**Gold-doped crystals: change in volume per atom, distance to the site's neighbours and substitution energy**

Listed below are change in volume per atom, distance to the site's neighbours and substitution energy of 12 gold-doped crystals. All values were calculated with MACE-MPA-0 using MACE.

```
crystal      crystal structure                      defect  change in volume (%)  mean distance to neighbours (Å)  substitution energy (eV)
CaMgF4                  I4_1md  Au-doped, cell of 24 atoms                −0.004                           2.3065                      9.57
Ge3N4                    Fd-3m  Au-doped, cell of 28 atoms                 2.217                           2.1263                      4.37
FeCo2Ge                Heusler  Au-doped, cell of 32 atoms                 2.371                           2.6249                      1.82
IrRu                        Cm  Au-doped, cell of 30 atoms                 0.660                           2.7721                      1.50
Ta3Ru                   P4/mmm  Au-doped, cell of 32 atoms                 0.574                           2.8318                      1.48
BaPtSi                   P2_13  Au-doped, cell of 24 atoms                 0.963                           2.5257                      1.14
Fe7Co                    Im-3m  Au-doped, cell of 32 atoms                 1.768                           2.5945                      1.13
Al4CoNi3                P4/mmm  Au-doped, cell of 64 atoms                 1.212                           2.5956                      1.08
ZnCuAgSnTe4                I-4  Au-doped, cell of 40 atoms                 0.074                           2.7472                      0.76
CuPt                      R-3m  Au-doped, cell of 32 atoms                 0.582                           2.7320                      0.52
HfPd2                   I4/mmm  Au-doped, cell of 27 atoms                 0.444                           2.8858                     −0.01
In2Ag                   I4/mcm  Au-doped, cell of 24 atoms                −0.129                           2.9700                     −0.42
```

Distance to the site's neighbours and substitution energy tend to move in opposite directions in this table. An exception is Au-doped IrRu. Its distance to the site's neighbours, 2.7721 Å, is larger than that of Au-doped Al4CoNi3, 2.5956 Å, but its substitution energy, 1.50 eV, is higher than the 1.08 eV of Au-doped Al4CoNi3. Of all entries, Au-doped In2Ag has the largest distance to the site's neighbours (2.9700 Å) and Au-doped Ge3N4 the smallest (2.1263 Å).